This table gives calculated values of the maximum atomic spin moment and maximum gap near the Fermi level for 6 point defects in crystals that contain lithium. The calculations used HSE03 and were carried out in VASP. The atomic positions and cell shapes were taken from earlier relaxations carried out with PBEsol.

```
crystal    crystal structure                                                              defect  max. spin moment of an atom (μB)  max. gap near the Fermi level (eV)
Li3MnO2F2               Cmmm                                          Pt-doped, cell of 32 atoms                             3.717                                1.21
LiAg3I4                P-43m                                          Zn-doped, cell of 32 atoms                             0.210                                2.10
Li2ZrF6                P-31m                                   Cu interstitial, cell of 28 atoms                             0.191                                2.97
Li4CdP2                 R-3m                                  P-on-Cd antisite, cell of 28 atoms                             0.162                                0.44
Li3P                P6_3/mmc  Si-doped, +2% biaxial strain in the (0001) plane, cell of 72 atoms                             0.157                                0.52
Li6MgCl8               Fm-3m                          Cl vacancy (6-fold site), cell of 29 atoms                             0.018                                4.36
```

Among the crystals in the table, the Cl vacancy in Li6MgCl8 has the largest maximum gap near the Fermi level, at 4.36 eV, and the P-on-Cd antisite in Li4CdP2 has the smallest maximum gap near the Fermi level, at 0.44 eV. The values given here reveal no systematic dependence of the maximum gap near the Fermi level on the maximum atomic spin moment.